Table of minimum direct gaps for crystals that contain gallium

PySCF was used to calculate minimum direct gaps at the PBEsol level for 17 crystals that contain gallium, and the table reports the values obtained. The crystal structures were relaxed beforehand with PBE. Mean atomic mass is listed for reference. It is determined by the formula and not by the calculations.

```
crystal	structure	mean atomic mass (u)	minimum direct gap (eV)
Ga2CdTe4	I-4	109	1.0
Ga2AsP	P-4m2	61	0.7
GaP	wurtzite	50	1.2
ScGaIn2N4	P3m1	50	0.8
Ga2InN3	Imm2	49	0.5
Y2GaN3	P3m1	48	0.9
AlGaIn2N4	Pm	48	0.6
ScGaInN3	P3m1	45	1.5
GaN	wurtzite	42	1.6
Sc2GaInN4	Cmmm	41	0.4
Al3GaP4	P-43m	34	1.6
Sc2GaN3	P3m1	34	2.0
Sc2GaN3	P-3m1	34	1.9
GaAlN2	P-4m2	31	2.6
ScAlGaN3	P3m1	31	1.9
Al2GaN3	P3m1	28	2.7
AlGaBN3	P3m1	25	3.2
```

The largest value of minimum direct gap is found for AlGaBN3, the smallest for Sc2GaInN4. The two values are 3.2 eV and 0.4 eV. On the whole, mean atomic mass decreases as minimum direct gap increases. Entries with a larger minimum direct gap mostly show a lower mean atomic mass.

GaP and Sc2GaInN4 deviate from this tendency. GaP has the larger minimum direct gap of the two (1.2 eV against 0.4 eV), yet its mean atomic mass is higher than that of Sc2GaInN4 (50 u against 41 u). Ga2CdTe4 and Ga2InN3 also run counter to the tendency. Of the two, Ga2CdTe4 has the larger minimum direct gap (1.0 eV versus 0.5 eV), while its mean atomic mass is higher (109 u versus 49 u). Splitting the table into the 5 crystals that contain indium and the remainder gives mean minimum direct gaps of 0.8 eV and 1.8 eV, respectively.